For 18 crystals that contain caesium, the effective electron mass and band gap were calculated with PBEsol using VASP 6.6.1, and the results are given below.

| crystal | structure | electron mass (mₑ) | band gap (eV) |
|---|---|---|---|
| Cs3Br2Cl | P-3m1 | 0.31 | 4.647 |
| CsRbAu2Te2 | Pmm2 | 0.38 | 0.923 |
| CsLiTa2O6 | Fm-3m | 0.39 | 2.041 |
| Cs3Ca2Cl7 | I4/mmm | 0.42 | 5.206 |
| Cs3AgCl4 | Pm-3m | 0.42 | 1.732 |
| CsRbSe3 | Cmc2_1 | 0.45 | 0.577 |
| CsKSnCl6 | P4/nmm | 0.49 | 2.468 |
| CsKAg2O2 | Immm | 0.50 | 1.507 |
| Cs4SnTeS3 | R3m | 0.51 | 1.814 |
| CsScTl2F6 | I4/m | 0.53 | 3.977 |
| CsTlF3 | Fm-3m | 0.57 | 1.909 |
| CsK3Se5S | P1 | 0.57 | 0.792 |
| CsRbSCl6 | P4/nmm | 0.58 | 2.201 |
| Cs2PtI4 | P4/mmm | 0.64 | 1.423 |
| Cs2CuBiF6 | Fm-3m | 0.83 | 1.096 |
| Cs4P2S5 | Cm | 1.07 | 2.067 |
| CsZnPS4 | I-4 | 1.38 | 2.611 |
| Cs4TiSnCl12 | P4/mmm | 3.26 | 2.318 |

The largest effective electron mass was found for Cs4TiSnCl12, at 3.26 mₑ. The smallest effective electron mass belonged to Cs3Br2Cl, at 0.31 mₑ. No clear relation between effective electron mass and band gap was seen in this table. The 3 crystals that contain tin had a mean effective electron mass of 1.42 mₑ, the others one of 0.60 mₑ.